Each row of the table is one of 17 films that contain mercury. The columns give the surface energy, minimum direct gap and mean nearest-neighbour distance. All entries were obtained with r2SCAN in VASP 6.6.1.

```
crystal          crystal structure    film  surface energy (J/m²)  minimum direct gap (eV)  mean nearest-neighbour distance (Å)
CdHg2Te3(11-20)               P3m1   6.9 Å                   0.21                     1.23                               2.7944
ZnBeHgTe3(010)                  Cm   8.5 Å                   0.24                     1.95                               2.5133
MgHgTe2(11-20)                 R3m   6.9 Å                   0.28                     1.60                               2.7652
MgHgSe2(11-20)                 R3m   6.4 Å                   0.38                     1.76                               2.5492
ZnHgTeSe(11-20)                R3m   6.5 Å                   0.27                     1.29                               2.5120
ZnHgSe2(11-20)                P3m1   8.3 Å                   0.19                     1.56                               2.4630
MgHg2S3(11-20)                P3m1   8.2 Å                   0.35                     1.68                               2.4453
HgSe(110)              zinc blende  17.4 Å                   0.18                     0.31                               2.6106
Cd2HgS3(11-20)                P3m1   8.3 Å                   0.37                     1.65                               2.4860
HgTe(10-10)               wurtzite   8.0 Å                   0.11                     0.96                               2.7744
Hg3Te2Se(100)                I-4m2   6.8 Å                   0.18                     0.80                               2.7273
Mg4HgTe5(100)                  I-4  20.4 Å                   0.53                     2.05                               2.7704
KHgSe(001)                    C2/m  14.5 Å                   0.17                     1.21                               2.9410
GaHgSbTe(11-20)                R3m   4.4 Å                   0.25                     1.73                               2.6429
ZnHg4Te5(11-20)                R3m   9.1 Å                   0.14                     1.11                               2.7256
ZnHg2Te3(010)                 Imm2  20.6 Å                   0.16                     0.67                               2.7067
CdHgSeS(11-20)                P3m1   4.2 Å                   0.23                     2.12                               2.4942
```

Sorted by surface energy, the table starts with HgTe(10-10) at 0.11 J/m². It ends with Mg4HgTe5(100) at 0.53 J/m². The minimum direct gap and the surface energy tend to rise together. This holds for most, though not necessarily all, entries. CdHgSeS(11-20) and Cd2HgS3(11-20) go against this tendency. CdHgSeS(11-20) has the larger minimum direct gap, 2.12 eV against 1.65 eV. Yet its surface energy is lower, 0.23 J/m² against 0.37 J/m².